## Calculated mean nearest-neighbour distance, transverse speed of sound, elastic constant C12 and elastic constant C33 of crystals that contain aluminium

Below are 6 crystals that contain aluminium with their mean nearest-neighbour distance, transverse speed of sound, elastic constant C12 and elastic constant C33. Each value was computed in SevenNet 0.13.0 at the SevenNet-l3i5 level.

<table>
<tr><th>crystal</th><th>mean nearest-neighbour distance (Å)</th><th>transverse speed of sound (km/s)</th><th>C12 (GPa)</th><th>C33 (GPa)</th></tr>
<tr><td>Sc2TiAlO6 (P4/mmm)</td><td>2.011</td><td>4.5</td><td>161.3</td><td>343</td></tr>
<tr><td>Al2CoIr (P4/mmm)</td><td>2.504</td><td>2.9</td><td>162.3</td><td>317</td></tr>
<tr><td>Nb5Al2C3 (R-3m)</td><td>2.335</td><td>3.5</td><td>128.6</td><td>278</td></tr>
<tr><td>TiAlBi2O6 (P4/mmm)</td><td>2.075</td><td>2.7</td><td>134.3</td><td>272</td></tr>
<tr><td>ScAlO3 (R3)</td><td>1.955</td><td>4.9</td><td>131.1</td><td>255</td></tr>
<tr><td>ScAlN2 (P3m1)</td><td>1.947</td><td>4.3</td><td>114.9</td><td>195</td></tr>
</table>

Of all entries, Al2CoIr shows the largest mean nearest-neighbour distance, 2.504 Å. At the other end is ScAlN2, with 1.947 Å. A higher transverse speed of sound usually goes with a smaller mean nearest-neighbour distance in this table. Sc2TiAlO6 goes against this. Its transverse speed of sound is higher than that of ScAlN2 (4.5 km/s against 4.3 km/s). Yet its mean nearest-neighbour distance is larger (2.011 Å against 1.947 Å).